In this experiment the substitution energy and change in volume per atom of 8 point defects in crystals that contain nickel were computed with MACE-MPA-0, and MACE was used for all runs. The table collects the results.

```
crystal,crystal structure,defect,substitution energy (eV),change in volume (%)
TiNiSi4,R-3m,"Al-doped, cell of 24 atoms",0.396,1.2
In2Ni3S2,R-3m,"Cd-doped, cell of 28 atoms",0.161,0.0
Ni3Si,Cu3Au type,"Ag-doped, cell of 32 atoms",1.873,2.2
AlNi,CsCl type,"Sc-doped, cell of 32 atoms",2.097,3.5
Al5NiCu2Ag2,Cm,"Zn-doped, cell of 30 atoms",0.233,-0.1
CoNi2Si6,Immm,"Sb-doped, cell of 36 atoms",1.541,2.2
Ni2B,I4/mcm,"Cu-doped, cell of 24 atoms",0.592,0.4
Ni3Pb2S2,R-3m,"Mg-doped, cell of 28 atoms",0.308,2.7
```

The substitution energy spans from 0.161 eV for Cd-doped In2Ni3S2 to 2.097 eV for Sc-doped AlNi. Crystals with a larger change in volume per atom tend to have a higher substitution energy as well. The tendency does not hold for Mg-doped Ni3Pb2S2 compared with Cu-doped Ni2B. With 2.7 % its change in volume per atom is larger than the 0.4 % of Cu-doped Ni2B, while its substitution energy of 0.308 eV is lower than 0.592 eV. Each defect is taken as neutral, and any atom added or removed is exchanged with the pure element.